## Calculated ionisation energy and band gap of films with (010) faces

Values of ionisation energy and band gap are given for 11 films with (010) faces. All were calculated with PBEsol in SIESTA.

```json
[
  {"crystal": "Ba2LaNbO6(010)", "crystal structure": "C2/m", "film": "9.1 Å", "ionisation energy (eV)": 4.73, "band gap (eV)": 2.253},
  {"crystal": "Sc3AlN4(010)", "crystal structure": "C2/m", "film": "4.6 Å", "ionisation energy (eV)": 3.31, "band gap (eV)": 0.303},
  {"crystal": "ZrS2(010)", "crystal structure": "P2_1/c", "film": "9.5 Å", "ionisation energy (eV)": 4.01, "band gap (eV)": 0.738},
  {"crystal": "SiO2(010)", "crystal structure": "Pna2_1", "film": "7.1 Å", "ionisation energy (eV)": 8.04, "band gap (eV)": 3.763},
  {"crystal": "Ta2O5(010)", "crystal structure": "Cmmm", "film": "19.5 Å", "ionisation energy (eV)": 5.39, "band gap (eV)": 0.773},
  {"crystal": "ScAlN2(010)", "crystal structure": "C2/m", "film": "7.6 Å", "ionisation energy (eV)": 3.64, "band gap (eV)": 0.619},
  {"crystal": "PbF2(010)", "crystal structure": "Pnma", "film": "9.6 Å", "ionisation energy (eV)": 5.93, "band gap (eV)": 3.962},
  {"crystal": "ZrHfO4(010)", "crystal structure": "P2_1/m", "film": "7.1 Å", "ionisation energy (eV)": 5.78, "band gap (eV)": 3.449},
  {"crystal": "Al5InP6(010)", "crystal structure": "Cm", "film": "17.6 Å", "ionisation energy (eV)": 5.51, "band gap (eV)": 1.017},
  {"crystal": "HfSnO4(010)", "crystal structure": "Cmmm", "film": "13.6 Å", "ionisation energy (eV)": 7.28, "band gap (eV)": 1.640},
  {"crystal": "Li3AuS2(010)", "crystal structure": "Ibam", "film": "11.2 Å", "ionisation energy (eV)": 4.16, "band gap (eV)": 2.150}
]
```

Across the table, the ionisation energy ranges from 3.31 eV for Sc3AlN4(010) to 8.04 eV for SiO2(010). Crystals with a larger band gap tend to have a higher ionisation energy. An exception is Ba2LaNbO6(010): its band gap is larger than that of Al5InP6(010) (2.253 eV against 1.017 eV), but its ionisation energy is lower (4.73 eV against 5.51 eV).